The table gives calculated values of the defect formation energy and density of states near the Fermi level for 10 point defects in crystals that contain gallium. The calculations were done in SIESTA 5.4.2 with PBEsol.

| crystal | crystal structure | defect | defect formation energy (eV) | DOS within 0.4 eV of the Fermi level (states/eV per atom) |
|---|---|---|---|---|
| Mn6GaInC2 | Fm-3m | In vacancy, cell of 39 atoms | 2.620 | 0.89 |
| Ti2AlGa | Cmmm | Ga vacancy, +0.75% biaxial strain in the (100) plane, cell of 31 atoms | 2.963 | 0.86 |
| SrAlGa | P-6m2 | Al interstitial, cell of 25 atoms | 0.867 | 0.48 |
| MnGa4 | Im-3m | Mn-on-Ga antisite, cell of 30 atoms | 2.271 | 0.39 |
| Al2Ga | C2/m | Ga vacancy, cell of 35 atoms | 0.524 | 0.39 |
| TiGa3 | I4/mmm | H interstitial, cell of 37 atoms | 0.319 | 0.34 |
| Ga2InB2Sb5 | R3m | Cu interstitial, cell of 31 atoms | 1.619 | 0.20 |
| AlGa4PN4 | R3m | N vacancy (site 2 of 4), cell of 29 atoms | 3.770 | 0.16 |
| GaIn4Sb5 | R3m | Sb interstitial, cell of 31 atoms | 2.045 | 0.10 |
| GaIn2As2N | P3m1 | In-on-Ga antisite, cell of 24 atoms | 0.786 | 0.10 |

Looking at the defect formation energy, the two ends of the range are the N vacancy in AlGa4PN4 with 3.770 eV and the H interstitial in TiGa3 with 0.319 eV. Knowing the defect formation energy of a crystal here does not say much about its density of states near the Fermi level.

The energies of the defects are for the neutral case, where atoms are exchanged with the pure elements.